# Calculated substitution energy, distance to the site's neighbours and change in volume per atom of indium-doped crystals

We look at the substitution energy, distance to the site's neighbours and change in volume per atom of 10 indium-doped crystals. The numbers are calculated, not measured. The method is r2SCAN+rVV10, and the program is the unnamed code.

| crystal | crystal structure | defect | substitution energy (eV) | mean distance to neighbours (Å) | change in volume (%) |
|---|---|---|---|---|---|
| ZrZn2 | cubic Laves | In-doped, cell of 24 atoms | 0.043 | 2.6882 | 2.18 |
| Ti3Ga | P6_3/mmc | In-doped, cell of 24 atoms | 0.816 | 2.8847 | 1.88 |
| TiAg | P4/nmm | In-doped, cell of 32 atoms | −0.267 | 2.9344 | 0.78 |
| Cd2Sn2Sb3P | C2 | In-doped, cell of 32 atoms | −0.013 | 2.7466 | −0.24 |
| Zn2Cd2SeS3 | R3m | In-doped, cell of 32 atoms | 1.189 | 2.5502 | 1.12 |
| MoP | WC type | In-doped, cell of 36 atoms | 4.220 | 2.5941 | 2.06 |
| LuRu2Si2 | I4/mmm | In-doped, cell of 25 atoms | 2.756 | 2.5754 | 2.77 |
| Mg3Zn2O5 | I4/mmm | In-doped, cell of 50 atoms | 5.021 | 2.1747 | 2.78 |
| CaNiGe | P4/nmm | In-doped, cell of 24 atoms | 0.722 | 2.6347 | 2.56 |
| GaCuHg2S4 | I-4 | In-doped, cell of 32 atoms | −0.242 | 2.5142 | 1.00 |

The range of the substitution energy runs from −0.267 eV for In-doped TiAg to 5.021 eV for In-doped Mg3Zn2O5. Crystals with a higher substitution energy mostly have a larger change in volume per atom as well. This is a tendency, not a strict rule. Compare In-doped Zn2Cd2SeS3 with In-doped ZrZn2. The substitution energy of In-doped Zn2Cd2SeS3 is higher, 1.189 eV against 0.043 eV. But the change in volume per atom of In-doped Zn2Cd2SeS3 is smaller, 1.12 % against 2.18 %. The defect energies use the pure elements as the source and sink of atoms. The defects themselves are neutral.